The data set covers 11 crystals of space group C2/c. Their effective hole mass and mean nearest-neighbour distance are computed values, from r2SCAN calculations run in VASP 6.6.1. The mean atomic mass is not a calculated result. It follows directly from the chemical formula.

| crystal | hole mass (mₑ) | mean nearest-neighbour distance (Å) | mean atomic mass (u) |
|---|---|---|---|
| MgTi2ZnO6 | 3.5 | 1.86 | 28 |
| SiO2 | 3.1 | 1.61 | 20 |
| Ge2SnO6 | 2.9 | 1.77 | 40 |
| CsGaS2 | 2.2 | 2.64 | 67 |
| InCuW2O8 | 2.0 | 1.90 | 56 |
| HfSnS4 | 1.5 | 2.47 | 71 |
| Na3BSe3 | 1.5 | 2.38 | 45 |
| NaZnBO3 | 1.4 | 1.68 | 25 |
| HfPt2SnS8 | 0.9 | 2.43 | 79 |
| YTaS4 | 0.4 | 2.43 | 66 |
| YSc2N3 | 0.4 | 2.27 | 37 |

In most cases, the entries with a larger mean nearest-neighbour distance are also those with a higher mean atomic mass. One counter-example is CsGaS2, whose mean nearest-neighbour distance of 2.64 Å is larger than the 2.43 Å of HfPt2SnS8. Even so, its mean atomic mass is lower, at 67 u compared with 79 u. The values of mean nearest-neighbour distance span from 1.61 Å (SiO2) up to 2.64 Å (CsGaS2).